**Calculated lattice parameter b and volume per atom for crystals of space group Ama2**

We consider 8 crystals of space group Ama2. Their lattice parameter b and volume per atom were computed in LAMMPS 22 Jul 2025 at the EAM level and are listed below.

```
crystal	b (Å)	volume per atom (Å³)
CoCuAg2	9.566	14.6
WMo	7.226	16.6
W3Mo	7.202	16.6
TaW2Mo	7.213	16.7
TaW3	7.251	17.1
TiW3	7.223	17.1
TaW	7.266	17.2
Ta2PtW	7.315	17.5
```

No clear connection between the volume per atom and the lattice parameter b can be seen here. Of all entries, Ta2PtW has the largest volume per atom (17.5 Å³). At the other end stands CoCuAg2, with 14.6 Å³.